# Computed density of states near the Fermi level and lattice parameter a for a set of crystals of space group R3m that contain nitrogen

We start with 9 crystals of space group R3m that contain nitrogen. Their density of states near the Fermi level and lattice parameter a were calculated with AM05 in VASP, and the table shows the results.

| crystal | DOS within 0.2 eV of the Fermi level (states/eV per atom) | a (Å) |
|---|---|---|
| TiNbCN | 0.338 | 3.0650 |
| TiVCN | 0.410 | 2.9443 |
| TiTaCN | 0.327 | 3.0640 |
| ZrTaCN | 0.294 | 3.1767 |
| HfMoCN | 0.364 | 3.1277 |
| In5Sb4N | 0.175 | 4.4236 |
| TaVCN | 0.426 | 3.0350 |
| Zr2Nb3C2N3 | 0.331 | 3.1672 |
| B2SbN | 0.208 | 3.1884 |

A higher density of states near the Fermi level and a smaller lattice parameter a tend to go together in these crystals, even if not every crystal fits the pattern. HfMoCN and TiTaCN are an example that does not fit. Although the density of states near the Fermi level of HfMoCN is higher (0.364 states/eV per atom, versus 0.327 states/eV per atom for TiTaCN), its lattice parameter a is larger (3.1277 Å, versus 3.0640 Å). In the series TiVCN 0.410 states/eV per atom, TiNbCN 0.338 states/eV per atom, TiTaCN 0.327 states/eV per atom, only one element changes, moving down its group of the periodic table, and the density of states near the Fermi level decreases each time. The density of states near the Fermi level is highest for TaVCN (0.426 states/eV per atom) and lowest for In5Sb4N (0.175 states/eV per atom).